## Worked example on crystals that contain titanium: volume per atom, density and density of states near the Fermi level

The table below listed the volume per atom, density and density of states near the Fermi level of 9 crystals that contain titanium, all calculated with PW91 in SIESTA.

| crystal | structure | volume per atom (Å³) | density (g/cm³) | DOS within 0.2 eV of the Fermi level (states/eV per atom) |
|---|---|---|---|---|
| TiAlW | Fmm2 | 16.2 | 8.826 | 0.8 |
| TiAlWC | P6_3mc | 13.6 | 8.275 | 0.4 |
| ZrTiN2 | P-6m2 | 11.0 | 6.330 | 0.3 |
| TiGa | P4/mmm | 15.8 | 6.171 | 0.7 |
| TiCoSi2Ge2 | R3m | 15.9 | 5.353 | 0.4 |
| Ti2AlN | P6_3/mmc | 13.3 | 4.252 | 0.5 |
| Ti2P4Te | P-6m2 | 25.1 | 3.287 | 0.5 |
| Ti2P4Se | P-6m2 | 23.2 | 3.050 | 0.6 |
| NaTiO3 | P4mm | 13.5 | 2.920 | 0.6 |

Knowing the volume per atom of a crystal in this set did not tell us much about its density. Mean atomic mass divided by volume per atom gives the density of a crystal. Taking the mass in u and the volume in Å³, a factor of 1.6605 converts the result to g/cm³. For the 3 entries that contain aluminium, the mean density came to 7.118 g/cm³, whereas the other entries gave 4.518 g/cm³. For TiAlWC and NaTiO3, the volume per atom hardly differed (13.6 Å³ against 13.5 Å³), yet the density was 8.275 g/cm³ for the first and 2.920 g/cm³ for the second.